For 11 films that contain magnesium, the table gives the ionisation energy and band gap obtained from PBEsol calculations in VASP.

| crystal | crystal structure | film | ionisation energy (eV) | band gap (eV) |
|---|---|---|---|---|
| MgZr2O5(001) | Cmcm | 15.6 Å | 5.4 | 3.8 |
| ScAlMgO4(11-20) | R3m | 8.1 Å | 5.7 | 3.7 |
| MgS(001) | rock salt | 5.2 Å | 5.8 | 3.3 |
| Mg2SiO4(010) | Pbam | 4.4 Å | 5.2 | 2.8 |
| Mg4TeSe3(010) | Cm | 10.8 Å | 6.0 | 2.5 |
| Mg4TeS3(11-20) | P3m1 | 8.3 Å | 5.7 | 2.5 |
| Mg2ZnGeO4(110) | – | 8 Å, Ge at the surface | 4.4 | 2.0 |
| MgTe(10-10) | P6_3mc | 11.8 Å | 5.7 | 1.9 |
| MgSn2O5(001) | Cmcm | 15.3 Å | 6.5 | 1.0 |
| Mg2AsCl(11-20) | R3m | 8.7 Å | 5.3 | 0.9 |
| CaMgSi(010) | – | 9 Å, Mg at the surface | 3.3 | 0.3 |

The band gap gives no clear indication of the ionisation energy here. The ionisation energy ranges from 3.3 eV for CaMgSi(010) to 6.5 eV for MgSn2O5(001).